For this table I ran VASP with M06-2X on 11 crystals that contain copper and took their band gaps from the output. All structures had been relaxed with r2SCAN first, and I used them as they were. Unlike the other columns, the mean atomic mass needs no calculation. The formula determines it.

```
crystal               mean atomic mass (u)  band gap (eV)
Cu2HgSnTe4 (Ama2)                      120          2.828
Cu2HgSnTe4 (C2)                        120          2.843
Cu2HgSnTe4 (Aem2)                      120          2.861
Cu2HgSnTe4 (Fmm2)                      120          2.864
In4CuAgAs2Te4 (C222)                   108          3.012
In2CuAsTe2 (I-4m2)                     104          3.121
In2CuAuS4 (I-4)                         77          3.544
Ca2GaCuTe4 (I-42m)                      90          3.991
Zn2GaCuTe4 (I-42m)                      97          4.282
Ga2CuAuS4 (I-4)                         66          4.696
Al2CuAuS4 (I-4)                         55          5.350
```

Of all the crystals here, Al2CuAuS4 has the largest band gap, 5.350 eV, and Cu2HgSnTe4 (Ama2) the smallest band gap, 2.828 eV. Where the mean atomic mass is higher, the band gap is mostly smaller. One case that goes against this is Zn2GaCuTe4 and In2CuAuS4: Zn2GaCuTe4 has the higher mean atomic mass of the two (97 u against 77 u), yet its band gap of 4.282 eV is larger than the 3.544 eV of In2CuAuS4. I averaged the band gap separately: 4.530 eV for the 3 crystals that contain sulfur, and 3.225 eV for the rest.